**Point defects in crystals that contain tellurium, computed gap between filled and empty levels and maximum atomic spin moment**

The table lists gap between filled and empty levels and maximum atomic spin moment for 13 point defects in crystals that contain tellurium, calculated with HSE06 in VASP 6.6.1. The crystal structures used here had been relaxed with PBE.

| crystal | crystal structure | defect | gap between filled and empty levels (eV) | max. spin moment of an atom (μB) |
|---|---|---|---|---|
| Cd5HgTe4Se2 | P3m1 | Bi-doped, cell of 36 atoms | 0.31 | 0.28 |
| Mg6Te5Se | P3m1 | 5% Bi | 0.00 | 0.35 |
| Ba2TeO | C2/m | Te vacancy, +0.75% biaxial strain in the (11-20) plane, cell of 35 atoms | 0.00 | 0.02 |
| NaTeH6O6F | R3 | H interstitial, cell of 31 atoms | 1.48 | 0.20 |
| BaAl4PbTe8 | P422 | Al vacancy (site 2 of 2), cell of 27 atoms | 0.32 | 0.24 |
| Ga2CdTe4 | I-4 | Cd vacancy, cell of 34 atoms | 0.00 | 0.22 |
| CsCaYTe3 | Cmcm | Bi-doped, cell of 36 atoms | 0.87 | 0.51 |
| Sb2TeSe2 | – | 14.3% As, sheet | 0.10 | 0.09 |
| CsKTeCl6 | F-43m | Cl vacancy, cell of 35 atoms | 1.69 | 0.41 |
| KLaTe2 | R-3m | K interstitial, cell of 29 atoms | 0.00 | 0.10 |
| MgMnTe2 | P-4m2 | Ca-doped, cell of 32 atoms | 3.24 | 4.42 |
| Sb2Te3 | – | Sb-on-Te antisite (3-fold site), sheet, cell of 35 atoms | 0.00 | 0.07 |
| NaBiTe2 | R-3m | Sn-doped, cell of 28 atoms | 0.21 | 0.17 |

- A larger maximum atomic spin moment generally goes with a larger gap between filled and empty levels, though not in every case.
- An exception: Mg6Te5Se with 5% Bi has a larger maximum atomic spin moment than the H interstitial in NaTeH6O6F (0.35 μB, 0.20 μB), while its gap between filled and empty levels of 0.00 eV is smaller than the 1.48 eV of the H interstitial in NaTeH6O6F.
- Likewise, the Cd vacancy in Ga2CdTe4 does not follow the tendency when set against Sb2TeSe2 with 14.3% As. Its maximum atomic spin moment is larger (0.22 μB compared with 0.09 μB), and still its gap between filled and empty levels is smaller (0.00 eV compared with 0.10 eV).